Minimum direct gap and ionisation energy of films with (001) faces

This table collects calculated values for 12 films with (001) faces. The properties shown are minimum direct gap and ionisation energy, and every value comes from TPSS calculations in VASP 6.6.1. The crystal structures used here were relaxed beforehand with a different method, r2SCAN.

<table>
<tr><th>crystal</th><th>crystal structure</th><th>film</th><th>minimum direct gap (eV)</th><th>ionisation energy (eV)</th></tr>
<tr><td>In2AsP(001)</td><td>P2_13</td><td>11.1 Å</td><td>0.62</td><td>4.91</td></tr>
<tr><td>MgTe(001)</td><td>rock salt</td><td>14.9 Å</td><td>1.13</td><td>4.97</td></tr>
<tr><td>NaSbO2(001)</td><td>C2/c</td><td>10.9 Å</td><td>1.83</td><td>4.72</td></tr>
<tr><td>TaNO(001)</td><td>P2_1/c</td><td>10.3 Å</td><td>2.00</td><td>6.90</td></tr>
<tr><td>SiO2(001)</td><td>C2/c</td><td>13.7 Å</td><td>2.29</td><td>6.77</td></tr>
<tr><td>AgCl(001)</td><td>rock salt</td><td>10.9 Å</td><td>2.32</td><td>5.49</td></tr>
<tr><td>HfSnO4(001)</td><td>P2_1/m</td><td>13.6 Å</td><td>2.39</td><td>6.62</td></tr>
<tr><td>HfO2(001)</td><td>rutile</td><td>8.0 Å</td><td>3.50</td><td>5.15</td></tr>
<tr><td>SrZrO3(001)</td><td>Pnma</td><td>8.6 Å</td><td>3.69</td><td>5.73</td></tr>
<tr><td>NaI(001)</td><td>rock salt</td><td>12.8 Å</td><td>4.09</td><td>6.04</td></tr>
<tr><td>CsReO4(001)</td><td>I4_1/amd</td><td>14.7 Å</td><td>4.33</td><td>7.38</td></tr>
<tr><td>BeO(001)</td><td>P4_2/mnm</td><td>10.8 Å</td><td>5.70</td><td>6.97</td></tr>
</table>

The minimum direct gap spans a range from 0.62 eV for In2AsP(001) up to 5.70 eV for BeO(001). These are the smallest and largest values in the table. There is a tendency in the table: where the ionisation energy is higher, the minimum direct gap is usually larger as well. It is a tendency, not a strict law, so some crystals may not follow it.

One exception is given by TaNO(001) and HfO2(001), with values of ionisation energy of 6.90 eV and 5.15 eV and values of minimum direct gap of 2.00 eV and 3.50 eV. Here the crystal with the higher ionisation energy, TaNO(001), has the smaller minimum direct gap. It is instructive to compare TaNO(001) with BeO(001). Their ionisation energy is almost the same (6.90 eV and 6.97 eV), yet the minimum direct gap is 2.00 eV for TaNO(001) and 5.70 eV for BeO(001).